# Crystals that contain palladium, calculated transverse speed of sound, longitudinal speed of sound, shear modulus and density

Below are 7 crystals that contain palladium with their transverse speed of sound, longitudinal speed of sound, shear modulus and density. All values were calculated with SevenNet-0 using SevenNet.

```
crystal      structure  transverse speed of sound (km/s)  longitudinal speed of sound (km/s)  shear modulus (GPa)  density (g/cm³)
Zr3Ni2PdSi3       P3m1                             1.844                                 5.2                20.56              6.0
PdTe2             Pa-3                             0.908                                 3.1                 6.62              8.0
AuPdSn8           C222                             0.982                                 2.7                 7.83              8.1
PdPtTeSe          Pmm2                             1.148                                 3.4                11.36              8.6
Pd6Si2Ge         P-62c                             1.636                                 4.5                25.40              9.5
FeCoPd4             Cm                             1.831                                 4.3                35.43             10.6
YbPdPt4           Cmmm                             1.784                                 3.7                51.04             16.0
```

Where the density is higher, the shear modulus is mostly higher too. The tendency fails for AuPdSn8 and Zr3Ni2PdSi3. Although AuPdSn8 has the higher density (8.1 g/cm³ against 6.0 g/cm³), its shear modulus is lower (7.83 GPa against 20.56 GPa). Of all entries, YbPdPt4 has the highest density, at 16.0 g/cm³, and Zr3Ni2PdSi3 the lowest, at 6.0 g/cm³.